The distance to the site's neighbours and change in volume per atom reported here for 9 point defects in crystals that contain tin are calculated values. I obtained them with r2SCAN, as implemented in the unnamed plane-wave code, and list them in the table.

| crystal | crystal structure | defect | mean distance to neighbours (Å) | change in volume (%) |
|---|---|---|---|---|
| Cu2HgSnTe4 | I-42m | 25% Pb | 3.10 | 9.744 |
| ZnNiSn2 | P-3m1 | 16.7% Ag, −2% biaxial strain in the (0001) plane | 2.79 | 1.285 |
| CdSnAs2 | I-42d | 12.5% In | 2.68 | 1.103 |
| SnC | P3m1 | N-doped, cell of 24 atoms | 1.55 | 0.144 |
| Ge15Sn | P3m1 | Al-doped, cell of 48 atoms | 2.47 | -0.080 |
| RbSn2AsBr2 | P-6m2 | Se-doped, cell of 24 atoms | 3.27 | -0.704 |
| Ti2Sn | P6_3/mmc | Al-doped, cell of 36 atoms | 2.88 | -0.746 |
| AuSn | NiAs type | Pt-doped, cell of 32 atoms | 2.79 | -0.765 |
| SnS | Pnma | Mo-doped, cell of 32 atoms | 2.51 | -1.809 |

The distance to the site's neighbours and the change in volume per atom show no consistent relation across these crystals. The calculated distance to the site's neighbours is smallest for N-doped SnC, with 1.55 Å, and largest for Se-doped RbSn2AsBr2, with 3.27 Å.